# Point defects in crystals that contain selenium: maximum shift of a host atom and defect formation energy

The table lists the maximum shift of a host atom and defect formation energy of 8 point defects in crystals that contain selenium. All values were calculated with PBE in the unnamed plane-wave code.

```json
[
  {"crystal": "Zn2TeSe", "crystal structure": "P3m1", "defect": "Se interstitial, cell of 37 atoms", "max. shift of a host atom (Å)": 1.2, "defect formation energy (eV)": 1.5},
  {"crystal": "Be3CdHgSe5", "crystal structure": "Imm2", "defect": "Se vacancy (site 5 of 5), cell of 49 atoms", "max. shift of a host atom (Å)": 0.8, "defect formation energy (eV)": 1.3},
  {"crystal": "Cd2TeSe", "crystal structure": "P3m1", "defect": "Te vacancy, cell of 35 atoms", "max. shift of a host atom (Å)": 0.8, "defect formation energy (eV)": 2.1},
  {"crystal": "GaSe", "crystal structure": "–", "defect": "Se vacancy, sheet, cell of 63 atoms", "max. shift of a host atom (Å)": 0.3, "defect formation energy (eV)": 1.5},
  {"crystal": "In2TeSe", "crystal structure": "P4/mmm", "defect": "Te vacancy, cell of 31 atoms", "max. shift of a host atom (Å)": 0.3, "defect formation energy (eV)": 0.8},
  {"crystal": "CdHgTeSe", "crystal structure": "P3m1", "defect": "Hg vacancy, cell of 35 atoms", "max. shift of a host atom (Å)": 0.3, "defect formation energy (eV)": 1.9},
  {"crystal": "ZnAlInSe4", "crystal structure": "I-4", "defect": "Al-on-In antisite, cell of 35 atoms", "max. shift of a host atom (Å)": 0.2, "defect formation energy (eV)": -0.8},
  {"crystal": "AlCuSiSe4", "crystal structure": "I-4", "defect": "Cu-on-Si antisite, cell of 35 atoms", "max. shift of a host atom (Å)": 0.1, "defect formation energy (eV)": 2.0}
]
```

The defect formation energy of the Te vacancy in Cd2TeSe is the highest in this set, at 2.1 eV. At the other end, the Al-on-In antisite in ZnAlInSe4 has a defect formation energy of −0.8 eV. The data give no sign of a systematic connection between maximum shift of a host atom and defect formation energy.

Only neutral defects are included. Their energies assume that atoms are exchanged with the pure elements.